Calculated electron affinity, ionisation energy and band gap of sheets that contain oxygen

Calculations with r2SCAN+D4, run in VASP 6.6.1, supplied the electron affinity, ionisation energy and band gap of the 7 sheets that contain oxygen collected in the table below. All values refer to crystal structures that were relaxed beforehand with PBE+D3(BJ).

```
crystal,form,electron affinity (eV),ionisation energy (eV),band gap (eV)
MgH2O2,2 layers,0.6,4.757,4.13
CaCdH4O4,3 layers,1.5,4.849,3.30
SI2O6,2 layers,5.3,7.619,2.30
Bi4BrCl3O4,single layer,4.6,7.689,3.07
BiClO,single layer,4.6,7.767,3.20
AlOF,2 layers,1.9,8.393,6.51
LiIO4,2 layers,6.3,8.813,2.55
```

Broadly speaking, a larger band gap goes hand in hand with a smaller electron affinity in this table. The comparison between AlOF and MgH2O2 breaks the pattern. The band gap is 6.51 eV for AlOF and 4.13 eV for MgH2O2, but the electron affinity of AlOF, 1.9 eV, is larger than the 0.6 eV found for MgH2O2. At one end of the range stands LiIO4, whose electron affinity of 6.3 eV is the largest here. At the other end is MgH2O2, with 0.6 eV.